## Summary: density, effective electron mass, band gap and volume per atom of crystals that contain germanium

For 9 crystals that contain germanium I computed the density, effective electron mass, band gap and volume per atom with optB88-vdW in VASP. The table gives the results.

\begin{tabular}{lrrrrr}
\hline
crystal & structure & density (g/cm³) & electron mass (mₑ) & band gap (eV) & volume per atom (Å³) \\
\hline
GeBi2Te4 & R-3m & 7.11 & 0.13 & 0.6 & 33.39 \\
GeBi3SbTe7 & P3m1 & 7.03 & 0.13 & 0.4 & 33.76 \\
GeSb2Te4 & R-3m & 6.13 & 0.12 & 0.3 & 31.97 \\
SiGe2SnO8 & Immm & 5.84 & 0.25 & 1.7 & 9.95 \\
GeBi3SbS7 & P3m1 & 5.75 & 0.24 & 0.6 & 25.19 \\
GeSnSeS3 & Pm & 4.45 & 0.47 & 0.4 & 22.81 \\
GeSnS4 & P2/m & 4.05 & 0.50 & 0.7 & 21.83 \\
GeCO4 & I-4 & 3.69 & 0.64 & 4.1 & 11.13 \\
Si3Ge2 & R-3m & 3.49 & 0.27 & 0.6 & 21.84 \\
\hline
\end{tabular}

At the top of the range in effective electron mass is GeCO4 with 0.64 mₑ, at the bottom GeSb2Te4 with 0.12 mₑ. The effective electron mass and the density tend to run against each other: a larger effective electron mass mostly comes with a lower density. GeSnS4 and Si3Ge2 go against this. GeSnS4 has the larger effective electron mass of the two (0.50 mₑ against 0.27 mₑ), but its density of 4.05 g/cm³ is higher than the 3.49 g/cm³ of Si3Ge2.